The table gives mean nearest-neighbour distance and formation energy for 7 crystals of space group P4/mmm, calculated with SevenNet-l3i5 in SevenNet 0.13.0.

| crystal | mean nearest-neighbour distance (Å) | formation energy (eV/atom) |
|---|---|---|
| Al6WMo | 2.695 | -0.31 |
| BaNb2PbO6 | 2.233 | -2.34 |
| GaAlP2 | 2.537 | -0.22 |
| Ni5GeAs | 2.403 | -0.27 |
| Co2Ni5Pt | 2.499 | -0.02 |
| Cs2InPBr6 | 2.960 | -1.07 |
| Al4CuRu | 2.520 | -0.36 |

Formation energy ranges from -2.34 eV/atom for BaNb2PbO6 to -0.02 eV/atom for Co2Ni5Pt. Knowing the mean nearest-neighbour distance of a crystal here says little about its formation energy.